Below are 6 crystals of space group P-62m with their shear modulus, lattice parameter a, bulk modulus and transverse speed of sound, each calculated with PBE using the unnamed code.

```
crystal   shear modulus (GPa)   a (Å)  bulk modulus (GPa)  transverse speed of sound (km/s)
Mg3ZnIn2                10.99  5.7243               40.35                              1.56
LaInAu                  30.53  7.9033               69.96                              1.78
K4GeCS6                  6.92  6.9409               17.94                              1.84
ZrHf5N6                158.13  5.4822              256.69                              3.56
Mg6Si2B                 41.65  7.0660               62.49                              4.35
TaNb5N6                218.87  5.1259              317.19                              4.87
```

In most pairs of crystals, the one with the higher shear modulus also has the higher transverse speed of sound. Compared with K4GeCS6, Mg3ZnIn2 has a higher shear modulus (10.99 GPa against 6.92 GPa) and still a transverse speed of sound that is lower (1.56 km/s against 1.84 km/s). TaNb5N6 shows the highest transverse speed of sound in the table, at 4.87 km/s, while Mg3ZnIn2 shows the lowest transverse speed of sound, at 1.56 km/s.